Calculated change in volume per atom, density of states near the Fermi level and maximum atomic spin moment of point defects in crystals that contain hydrogen

We calculated the change in volume per atom, density of states near the Fermi level and maximum atomic spin moment of 7 point defects in crystals that contain hydrogen with PBEsol in VASP and list the results below.

| crystal | crystal structure | defect | change in volume (%) | DOS within 0.4 eV of the Fermi level (states/eV per atom) | max. spin moment of an atom (μB) |
|---|---|---|---|---|---|
| MgNiH2 | P4/mmm | Mn-doped, +1% biaxial strain in the (001) plane, cell of 32 atoms | -1.91 | 0.19 | 3.393 |
| GdH2 | fluorite | 25% Lu | -3.78 | 0.35 | 6.828 |
| TiH2 | fluorite | Mn-doped, cell of 24 atoms | -2.42 | 0.41 | 2.317 |
| ZrCoH3 | Cmcm | 25% Ni | 0.40 | 0.41 | 0.421 |
| TiHClO | Pmm2 | 12.5% Te | 2.86 | 0.47 | 0.945 |
| FeHO2 | Pnma | 12.5% N | 0.62 | 0.49 | 1.004 |
| AlFe3H | Pm-3m | 25% Cd | 2.96 | 0.69 | 2.140 |

Ordered by density of states near the Fermi level, the crystals fall roughly into the same order of change in volume per atom. Compared with Mn-doped MgNiH2, GdH2 with 25% Lu has a higher density of states near the Fermi level (0.35 states/eV per atom against 0.19 states/eV per atom) but a smaller change in volume per atom (-3.78 % against -1.91 %), contrary to the trend. At the top of the change in volume per atom scale stands AlFe3H with 25% Cd with 2.96 %, at the bottom GdH2 with 25% Lu with -3.78 %.